Crystals that contain manganese: maximum atomic spin moments

What follows is a table of maximum atomic spin moments for 9 crystals that contain manganese, computed with LDA in CP2K. The structures were not relaxed with the same method. That step had been done with PBEsol beforehand. I should add that the mean atomic mass was not calculated in the runs. You get it from the formula alone.

| crystal | structure | mean atomic mass (u) | max. spin moment of an atom (μB) |
|---|---|---|---|
| MnCd2Te3 | Cm | 110 | 4.6 |
| MnZnSe2 | C2/m | 70 | 4.5 |
| MnSe | rock salt | 67 | 4.4 |
| MnFeCo2 | P2/m | 57 | 2.6 |
| YMnAl | P4/nmm | 57 | 2.7 |
| MnFe2 | C2/m | 56 | 1.8 |
| VMnB2 | Amm2 | 32 | 1.6 |
| MnO2 | Pnnm | 29 | 2.6 |
| Ca2Ti2MnO8 | C2/m | 28 | 2.9 |

As a rough guide, the crystals whose mean atomic mass is higher are mostly also the ones whose maximum atomic spin moment is larger. The tendency does not hold for MnFe2 and Ca2Ti2MnO8. Although MnFe2 has a higher mean atomic mass (56 u against 28 u), its maximum atomic spin moment (1.8 μB) is smaller than that of Ca2Ti2MnO8 (2.9 μB). The maximum atomic spin moment ranges from 1.6 μB for VMnB2 up to 4.6 μB for MnCd2Te3.